The table below lists the distance to the site's neighbours and maximum gap near the Fermi level of 8 molybdenum-doped crystals, which I calculated with PBEsol in VASP.

```
crystal   crystal structure                             defect  mean distance to neighbours (Å)  max. gap near the Fermi level (eV)
WTe2                      –  Mo-doped, sheet, cell of 36 atoms                            2.708                                 1.2
ZnS                  P6_3mc         Mo-doped, cell of 36 atoms                            2.319                                 1.5
AlInO3                  R32         Mo-doped, cell of 40 atoms                            2.118                                 2.3
CdSb2O6               P-31m         Mo-doped, cell of 27 atoms                            1.959                                 1.8
LiNbO3                  R3c         Mo-doped, cell of 40 atoms                            1.955                                 2.5
LiTaO3                 Cmcm         Mo-doped, cell of 30 atoms                            1.922                                 2.3
LiNbF6                  R-3         Mo-doped, cell of 32 atoms                            1.888                                 4.1
LaYNb2O8                 C2         Mo-doped, cell of 24 atoms                            1.876                                 2.6
```

The distance to the site's neighbours ranges from 1.876 Å for Mo-doped LaYNb2O8 to 2.708 Å for Mo-doped WTe2. Sorting by distance to the site's neighbours roughly reverses the order by maximum gap near the Fermi level, since larger distances to the site's neighbours tend to come with smaller maximum gaps near the Fermi level. An exception is Mo-doped AlInO3: its distance to the site's neighbours is larger than that of Mo-doped CdSb2O6 (2.118 Å against 1.959 Å), yet its maximum gap near the Fermi level is larger (2.3 eV against 1.8 eV).